## Computed band gap and mean nearest-neighbour distance across crystals of space group P-4m2 that contain sulfur

This table covers 8 crystals of space group P-4m2 that contain sulfur. It shows band gap and mean nearest-neighbour distance. Each value is a PBE result from Quantum ESPRESSO 7.5.

```
crystal  band gap (eV)  mean nearest-neighbour distance (Å)
Hg2SeS           0.000                                2.635
Mg2SeS           2.744                                2.509
Zn2SeS           1.479                                2.398
ZnCd3S4          1.143                                2.497
MgZnS2           2.556                                2.392
Cd2SeS           0.675                                2.607
HgPbS2           0.502                                2.680
Cd3HgS4          0.548                                2.574
```

Look at mean nearest-neighbour distance and band gap side by side. A larger mean nearest-neighbour distance usually comes with a smaller band gap. Not every crystal fits. Mg2SeS has a larger mean nearest-neighbour distance than Zn2SeS (2.509 Å against 2.398 Å), but a larger band gap (2.744 eV against 1.479 eV).